### Elastic constant C44 and elastic constant C12 across crystals of space group R3m that contain phosphorus

Here we have 17 crystals of space group R3m that contain phosphorus, and the table gives their elastic constant C44 and elastic constant C12 as we calculate them with PBEsol in VASP. We work out the mean atomic mass from the formula, so it isn't a result of the calculations.

```
crystal     mean atomic mass (u)  C44 (GPa)  C12 (GPa)
GaIn3Sb2P2                    90         24       37.0
GaInSbP                       84         27       37.9
Zn2PI                         72          4       38.5
In4As3P                       89         24       39.8
Ga3In2As4P                    77         31       41.0
InBSbP                        70         37       41.0
Al4SbAs2P                     51         32       43.3
AlIn4As2P3                    73         27       43.7
AlB4As2P3                     31         73       44.8
Ga2AsP                        61         42       45.1
InBAsP                        58         42       45.4
Ga5As2P3                      59         43       46.4
InBP2                         47         41       48.2
Al2Ga2InP5                    46         39       50.5
Al5As2P3                      38         38       52.3
Ga3B2P5                       39         61       53.4
Al4As2PN                      38         34       78.7
```

If we scan the elastic constant C12 column, Al4As2PN comes out on top and GaIn3Sb2P2 ends up at the bottom. If we compare any two crystals, the one with the higher mean atomic mass most often has the lower elastic constant C12. Compare InBP2 with AlB4As2P3. With 47 u against 31 u, InBP2 has the higher mean atomic mass, yet its elastic constant C12 of 48.2 GPa comes out higher than the 44.8 GPa we find for AlB4As2P3. We get a mean elastic constant C12 of 52.2 GPa for the 6 crystals that contain aluminium and 43.1 GPa for all the others.